**Crystals of three elements compared by mean nearest-neighbour distance and formation energy**

Below you'll find mean nearest-neighbour distance and formation energy for 16 crystals of three elements. These are calculated values (SevenNet-0, run in SevenNet).

| crystal | structure | mean nearest-neighbour distance (Å) | formation energy (eV/atom) |
|---|---|---|---|
| Mn2FeCo9 | P4/mmm | 2.46 | -0.0029 |
| Co5Si3Ge2 | P4/mmm | 2.40 | -0.3139 |
| Gd3AlC | Pm-3m | 2.67 | -0.3947 |
| Ta2NbSi6 | C222 | 2.58 | -0.5095 |
| Nb2AsP | Pc | 2.54 | -0.7696 |
| InCuO2 | P4mm | 2.06 | -0.7877 |
| Al5In3N8 | Pm | 1.96 | -0.7950 |
| RbAgO | I4/mmm | 2.35 | -0.8018 |
| GaAuO3 | C2/c | 2.01 | -0.8373 |
| GaAuO2 | P6_3/mmc | 2.05 | -1.1915 |
| Mg2SeS | P6_3mc | 2.51 | -1.3247 |
| GeSnO4 | Pmn2_1 | 1.96 | -1.6366 |
| LiGaO2 | R-3m | 2.06 | -1.9957 |
| MgSnO3 | R-3 | 2.07 | -2.1235 |
| CaSO4 | F-43m | 1.60 | -2.1351 |
| TiSnF6 | Fm-3m | 1.96 | -2.9494 |

Mn2FeCo9 has the highest formation energy in the table (-0.0029 eV/atom), and TiSnF6 has the lowest formation energy (-2.9494 eV/atom). Broadly, the crystals with a larger mean nearest-neighbour distance are the ones with a higher formation energy, though there are exceptions.

MgSnO3 and Al5In3N8 go against it. The mean nearest-neighbour distance of MgSnO3 is larger than that of Al5In3N8 (2.07 Å and 1.96 Å), but the formation energy of MgSnO3 is lower: -2.1235 eV/atom compared with -0.7950 eV/atom. Likewise for Mg2SeS and InCuO2, the mean nearest-neighbour distance is larger for Mg2SeS (2.51 Å, compared with 2.06 Å for InCuO2), and still the formation energy of Mg2SeS is lower (-1.3247 eV/atom, compared with -0.7877 eV/atom).